Results for crystals that contain germanium: minimum direct gaps

This table gives computed minimum direct gaps for 11 crystals that contain germanium. The calculations used GLLB-SC as implemented in GPAW. The geometries come from an earlier relaxation with PBE. Unlike the other columns, the mean atomic mass comes from the formula.

```
crystal           minimum direct gap (eV)  mean atomic mass (u)
TiGeO4 (P-42_1m)                      3.5                    31
Ti3GeO8 (C2)                          5.9                    29
GeSn3O8 (Immm)                        2.5                    46
Si5Ge3 (P-43m)                        0.9                    45
ZrSi4GeN8 (Pm)                        4.5                    28
Zn2GeSnN4 (Pc)                        1.5                    47
SiGe (Cm)                             1.4                    50
Ge5SnN8 (F-43m)                       2.4                    42
Si3GeSn2N8 (Pm)                       3.5                    36
HfSiGe2N4O2 (P1)                      4.9                    44
Si6GeSn (Cm)                          1.0                    45
```

A larger minimum direct gap usually goes with a lower mean atomic mass in this set. Compare Zn2GeSnN4 with Si5Ge3. The minimum direct gap is larger for Zn2GeSnN4 (1.5 eV against 0.9 eV). The mean atomic mass is higher for Zn2GeSnN4 (47 u against 45 u).

The trend likewise fails for HfSiGe2N4O2 and TiGeO4. With 4.9 eV against 3.5 eV, HfSiGe2N4O2 has the larger minimum direct gap. The mean atomic mass of HfSiGe2N4O2 (44 u) is still higher than that of TiGeO4 (31 u). The mean minimum direct gap is 4.2 eV over the 4 crystals that contain oxygen. It is 2.2 eV over the remaining crystals. The minimum direct gap spans from 0.9 eV for Si5Ge3 to 5.9 eV for Ti3GeO8.